Computed ionisation energy and minimum direct gap of films that contain magnesium

The table contains 11 films that contain magnesium together with their ionisation energy and minimum direct gap, which were calculated with PBE in CP2K. The atomic positions and cell shapes came from an earlier relaxation with LDA.

| crystal | crystal structure | film | ionisation energy (eV) | minimum direct gap (eV) |
|---|---|---|---|---|
| Mg4SiGe(101) | P4/mmm | 14.5 Å | 3.236 | 0.414 |
| MgCd3O4(110) | – | 14 Å, Mg at the surface | 5.080 | 0.466 |
| MgSnTeS(11-20) | R3m | 10.1 Å | 4.387 | 0.589 |
| MgZn2O3(11-20) | P3m1 | 8.0 Å | 5.591 | 1.780 |
| MgSnSeS(11-20) | R3m | 5.9 Å | 4.998 | 1.960 |
| MgZnO2(010) | Cm | 6.5 Å | 5.674 | 2.174 |
| MgTi2O5(001) | Cmcm | 14.8 Å | 6.096 | 2.665 |
| MgGeO3(11-20) | R-3 | 4.9 Å | 6.793 | 2.899 |
| Mg2SeS(11-20) | R3m | 10.1 Å | 6.381 | 2.937 |
| MgSnO3(0001) | R-3 | 9.3 Å | 5.965 | 3.352 |
| MgSiO3(10-11) | R-3 | 11.7 Å | 5.486 | 3.488 |

At the top end, the minimum direct gap of MgSiO3(10-11) was 3.488 eV. At the bottom end was Mg4SiGe(101), with a minimum direct gap of 0.414 eV. When the crystals were compared, those with a higher ionisation energy mostly also had a larger minimum direct gap. This did not hold for MgTi2O5(001) and MgSiO3(10-11). The ionisation energy of MgTi2O5(001) was higher, 6.096 eV against 5.486 eV, yet its minimum direct gap was smaller, 2.665 eV against 3.488 eV. With an ionisation energy of 5.591 eV, MgZn2O3(11-20) was almost level with MgSiO3(10-11), which had 5.486 eV. The minimum direct gap of the two, however, was 1.780 eV and 3.488 eV, a clear difference.